**Computed mean nearest-neighbour distance, minimum optical phonon frequency and maximum zone-centre phonon frequency without LO shift for a set of crystals of space group Cmcm**

For 15 crystals of space group Cmcm, the mean nearest-neighbour distance, minimum optical phonon frequency and maximum zone-centre phonon frequency without LO shift were calculated with SevenNet-0 in SevenNet, and the table gathers the results. Unlike the other columns, the mean atomic mass comes straight from the formula rather than from the calculations.

```json
[
  {"crystal": "CuAgS", "mean nearest-neighbour distance (Å)": 2.32, "min. optical phonon at Γ (cm⁻¹)": 34, "max. phonon at Γ, no LO shift (cm⁻¹)": 276, "mean atomic mass (u)": 67.8},
  {"crystal": "CrBiO4", "mean nearest-neighbour distance (Å)": 1.95, "min. optical phonon at Γ (cm⁻¹)": -143, "max. phonon at Γ, no LO shift (cm⁻¹)": 488, "mean atomic mass (u)": 54.2},
  {"crystal": "TiWB3", "mean nearest-neighbour distance (Å)": 1.99, "min. optical phonon at Γ (cm⁻¹)": 53, "max. phonon at Γ, no LO shift (cm⁻¹)": 708, "mean atomic mass (u)": 52.8},
  {"crystal": "TaPO4", "mean nearest-neighbour distance (Å)": 1.64, "min. optical phonon at Γ (cm⁻¹)": 114, "max. phonon at Γ, no LO shift (cm⁻¹)": 972, "mean atomic mass (u)": 46.0},
  {"crystal": "MgWO4", "mean nearest-neighbour distance (Å)": 1.85, "min. optical phonon at Γ (cm⁻¹)": 80, "max. phonon at Γ, no LO shift (cm⁻¹)": 922, "mean atomic mass (u)": 45.4},
  {"crystal": "CaRuO3", "mean nearest-neighbour distance (Å)": 2.09, "min. optical phonon at Γ (cm⁻¹)": 94, "max. phonon at Γ, no LO shift (cm⁻¹)": 527, "mean atomic mass (u)": 37.8},
  {"crystal": "ScSi", "mean nearest-neighbour distance (Å)": 2.60, "min. optical phonon at Γ (cm⁻¹)": 76, "max. phonon at Γ, no LO shift (cm⁻¹)": 350, "mean atomic mass (u)": 36.5},
  {"crystal": "MgZr2O5", "mean nearest-neighbour distance (Å)": 2.05, "min. optical phonon at Γ (cm⁻¹)": 79, "max. phonon at Γ, no LO shift (cm⁻¹)": 678, "mean atomic mass (u)": 35.8},
  {"crystal": "TiMoB3", "mean nearest-neighbour distance (Å)": 1.99, "min. optical phonon at Γ (cm⁻¹)": 70, "max. phonon at Γ, no LO shift (cm⁻¹)": 784, "mean atomic mass (u)": 35.2},
  {"crystal": "CaSi", "mean nearest-neighbour distance (Å)": 2.77, "min. optical phonon at Γ (cm⁻¹)": 117, "max. phonon at Γ, no LO shift (cm⁻¹)": 294, "mean atomic mass (u)": 34.1},
  {"crystal": "ZrGaH3", "mean nearest-neighbour distance (Å)": 1.92, "min. optical phonon at Γ (cm⁻¹)": -228, "max. phonon at Γ, no LO shift (cm⁻¹)": 1441, "mean atomic mass (u)": 32.8},
  {"crystal": "TiCrB3", "mean nearest-neighbour distance (Å)": 1.92, "min. optical phonon at Γ (cm⁻¹)": 119, "max. phonon at Γ, no LO shift (cm⁻¹)": 1014, "mean atomic mass (u)": 26.5},
  {"crystal": "Ti2AlO5", "mean nearest-neighbour distance (Å)": 1.90, "min. optical phonon at Γ (cm⁻¹)": 118, "max. phonon at Γ, no LO shift (cm⁻¹)": 749, "mean atomic mass (u)": 25.3},
  {"crystal": "MnPO4", "mean nearest-neighbour distance (Å)": 1.61, "min. optical phonon at Γ (cm⁻¹)": 112, "max. phonon at Γ, no LO shift (cm⁻¹)": 972, "mean atomic mass (u)": 25.0},
  {"crystal": "VPO4", "mean nearest-neighbour distance (Å)": 1.62, "min. optical phonon at Γ (cm⁻¹)": 140, "max. phonon at Γ, no LO shift (cm⁻¹)": 1008, "mean atomic mass (u)": 24.3}
]
```

In most rows, maximum zone-centre phonon frequency without LO shift and mean nearest-neighbour distance pull in opposite directions: a higher maximum zone-centre phonon frequency without LO shift usually comes with a smaller mean nearest-neighbour distance. One pair that goes against it is ZrGaH3 and TaPO4. Although ZrGaH3 has the higher maximum zone-centre phonon frequency without LO shift, 1441 cm⁻¹ compared with 972 cm⁻¹, its mean nearest-neighbour distance of 1.92 Å is larger than the 1.64 Å of TaPO4.

Down a group, the maximum zone-centre phonon frequency without LO shift declines at each step in this series: TiCrB3 1014 cm⁻¹, TiMoB3 784 cm⁻¹, TiWB3 708 cm⁻¹. Averaged over the 3 crystals that contain phosphorus, the maximum zone-centre phonon frequency without LO shift comes to 984 cm⁻¹. For the others it is 686 cm⁻¹. Of all the crystals listed, ZrGaH3 has the highest maximum zone-centre phonon frequency without LO shift (1441 cm⁻¹) and CuAgS the lowest maximum zone-centre phonon frequency without LO shift (276 cm⁻¹).

Where the table lists a frequency below zero, the frequency is in fact imaginary. The structure in this form is therefore not stable.